Calculations with SevenNet-l3i5+D3(BJ) in SevenNet 0.13.0 give the density and elastic constant C44 of the 12 crystals that contain aluminium listed in the table below. One column stands apart: the mean atomic mass is fixed by the formula and is not a result of the calculations.

<table>
<tr><th>crystal</th><th>structure</th><th>mean atomic mass (u)</th><th>density (g/cm³)</th><th>C44 (GPa)</th></tr>
<tr><td>ScAl2GaN4</td><td>P4mm</td><td>28.1</td><td>4.972</td><td>169.0</td></tr>
<tr><td>Sc3Zn2AlO8</td><td>R-3m</td><td>30.0</td><td>4.396</td><td>67.5</td></tr>
<tr><td>Y2ScAlN4</td><td>P-42m</td><td>38.2</td><td>4.226</td><td>52.0</td></tr>
<tr><td>Mg4Al6SO12</td><td>I-43m</td><td>21.0</td><td>2.538</td><td>49.9</td></tr>
<tr><td>RbHf2AlO6</td><td>P4/mmm</td><td>56.5</td><td>6.505</td><td>49.2</td></tr>
<tr><td>AlInP2</td><td>I-42d</td><td>50.9</td><td>3.712</td><td>47.3</td></tr>
<tr><td>AlAs</td><td>zinc blende</td><td>51.0</td><td>3.714</td><td>40.9</td></tr>
<tr><td>Zn2AlAgO4</td><td>I-42m</td><td>41.2</td><td>5.539</td><td>32.6</td></tr>
<tr><td>Li2AlGaGe2</td><td>R3m</td><td>42.6</td><td>4.043</td><td>27.9</td></tr>
<tr><td>ScAlCu2O4</td><td>P-3m1</td><td>32.9</td><td>4.824</td><td>21.9</td></tr>
<tr><td>Al4In4Sb4AsP3</td><td>R3m</td><td>76.4</td><td>4.555</td><td>20.3</td></tr>
<tr><td>AlIn3As4</td><td>P3m1</td><td>83.9</td><td>5.145</td><td>19.1</td></tr>
</table>

Of all the crystals in the table, ScAl2GaN4 has the highest elastic constant C44, 169.0 GPa, and AlIn3As4 the lowest, 19.1 GPa. On the whole, the elastic constant C44 is lower where the mean atomic mass is higher. This is a tendency, not a strict law. One departure from the rule is found in RbHf2AlO6, whose mean atomic mass of 56.5 u is higher than the 32.9 u of ScAlCu2O4, while its elastic constant C44 of 49.2 GPa is higher than the 21.9 GPa of ScAlCu2O4. It is useful to split the table. The 4 crystals that contain scandium average 77.6 GPa in elastic constant C44, while the others average 35.9 GPa.